**How crystals that contain nickel compare in mean nearest-neighbour distance, c-axis product of resistivity and mean free path and formation energy**

For 14 crystals that contain nickel, we calculate the mean nearest-neighbour distance, c-axis product of resistivity and mean free path and formation energy with PBEsol, running the calculations in VASP, and collect the results in the table below. We take the mean atomic mass straight from each formula rather than from the calculations.

```json
[
  {"crystal": "Ni2Ir2SiGe (P4mm)", "mean nearest-neighbour distance (Å)": 2.348, "mean atomic mass (u)": 100.4, "c-axis product of resistivity and mean free path (×10⁻¹⁶ Ω m²)": 9.912, "formation energy (eV/atom)": -0.36},
  {"crystal": "CoNi2Cu (P3m1)", "mean nearest-neighbour distance (Å)": 2.437, "mean atomic mass (u)": 60.0, "c-axis product of resistivity and mean free path (×10⁻¹⁶ Ω m²)": 9.243, "formation energy (eV/atom)": 0.05},
  {"crystal": "Co2NiRh (P3m1)", "mean nearest-neighbour distance (Å)": 2.453, "mean atomic mass (u)": 69.9, "c-axis product of resistivity and mean free path (×10⁻¹⁶ Ω m²)": 9.775, "formation energy (eV/atom)": 0.06},
  {"crystal": "NiRuSi2 (P4/mmm)", "mean nearest-neighbour distance (Å)": 2.454, "mean atomic mass (u)": 54.0, "c-axis product of resistivity and mean free path (×10⁻¹⁶ Ω m²)": 20.662, "formation energy (eV/atom)": -0.54},
  {"crystal": "FeNi2 (I4/mmm)", "mean nearest-neighbour distance (Å)": 2.464, "mean atomic mass (u)": 57.7, "c-axis product of resistivity and mean free path (×10⁻¹⁶ Ω m²)": 10.953, "formation energy (eV/atom)": -0.04},
  {"crystal": "AlNiCu2 (R3m)", "mean nearest-neighbour distance (Å)": 2.472, "mean atomic mass (u)": 53.2, "c-axis product of resistivity and mean free path (×10⁻¹⁶ Ω m²)": 11.264, "formation energy (eV/atom)": -0.10},
  {"crystal": "CoNi2Ru (P-6m2)", "mean nearest-neighbour distance (Å)": 2.472, "mean atomic mass (u)": 69.3, "c-axis product of resistivity and mean free path (×10⁻¹⁶ Ω m²)": 7.370, "formation energy (eV/atom)": 0.13},
  {"crystal": "CaNi2Ge2 (I4/mmm)", "mean nearest-neighbour distance (Å)": 2.494, "mean atomic mass (u)": 60.5, "c-axis product of resistivity and mean free path (×10⁻¹⁶ Ω m²)": 11.086, "formation energy (eV/atom)": -0.59},
  {"crystal": "NiCu2Ag (P4mm)", "mean nearest-neighbour distance (Å)": 2.500, "mean atomic mass (u)": 73.4, "c-axis product of resistivity and mean free path (×10⁻¹⁶ Ω m²)": 9.511, "formation energy (eV/atom)": 0.11},
  {"crystal": "FeNiIr2 (P-6m2)", "mean nearest-neighbour distance (Å)": 2.538, "mean atomic mass (u)": 124.7, "c-axis product of resistivity and mean free path (×10⁻¹⁶ Ω m²)": 7.546, "formation energy (eV/atom)": -0.02},
  {"crystal": "Al3NiRu2 (P4/mmm)", "mean nearest-neighbour distance (Å)": 2.540, "mean atomic mass (u)": 57.0, "c-axis product of resistivity and mean free path (×10⁻¹⁶ Ω m²)": 15.614, "formation energy (eV/atom)": -0.67},
  {"crystal": "Al3Ni (P-6m2)", "mean nearest-neighbour distance (Å)": 2.541, "mean atomic mass (u)": 34.9, "c-axis product of resistivity and mean free path (×10⁻¹⁶ Ω m²)": 9.835, "formation energy (eV/atom)": -0.21},
  {"crystal": "NiCuRu2 (R-3m)", "mean nearest-neighbour distance (Å)": 2.554, "mean atomic mass (u)": 81.1, "c-axis product of resistivity and mean free path (×10⁻¹⁶ Ω m²)": 7.911, "formation energy (eV/atom)": 0.23},
  {"crystal": "NiCu2Ag (I4/mmm)", "mean nearest-neighbour distance (Å)": 2.581, "mean atomic mass (u)": 73.4, "c-axis product of resistivity and mean free path (×10⁻¹⁶ Ω m²)": 7.839, "formation energy (eV/atom)": 0.12}
]
```

Where the formation energy is higher, the c-axis product of resistivity and mean free path tends to be smaller. With a formation energy of 0.11 eV/atom, NiCu2Ag (P4mm) outranks FeNiIr2 at -0.02 eV/atom. Its c-axis product of resistivity and mean free path, however, comes out larger: 9.511 ×10⁻¹⁶ Ω m² for NiCu2Ag (P4mm) against 7.546 ×10⁻¹⁶ Ω m² for FeNiIr2.